The table lists the Poisson's ratio, bulk modulus and Debye temperature of 14 crystals that contain tin, as calculated with PBEsol in the unnamed code.

```
crystal      structure  Poisson's ratio  bulk modulus (GPa)  elastic Debye temperature (K)
ZrGe2SnO8          P-1           0.2774              235.00                            660
SnSiO4            Pnc2           0.3220              214.81                            595
Ge5SnN8             Pm           0.3041              143.97                            490
WSnO5               Cm           0.2940              131.56                            423
Si6GeSnO16          C2          −0.1133               13.40                            408
SiSn2N4         P2_1/m           0.3661              152.30                            401
SiGeSn4N8           Pm           0.3499              126.48                            377
Si3Ge3Sn2         P3m1           0.2577               65.27                            327
Lu2Sn2O7          C2/m           0.3575              116.60                            312
Co2SnPb3          Fmm2           0.3097               94.79                            228
SrCdSn2P4          I-4           0.4041               46.48                            168
CdAg2SnTe3S         Cc           0.3630               45.29                            164
Cs4GeSnCl12       R-3m           0.2679               11.08                            140
InSn         NiAs type           0.4115               46.28                            125
```

Where the Debye temperature is higher, the bulk modulus is usually higher too. This does not hold for Si6GeSnO16 and Co2SnPb3. The Debye temperature of Si6GeSnO16 is higher, 408 K against 228 K, while its bulk modulus is lower, 13.40 GPa against 94.79 GPa.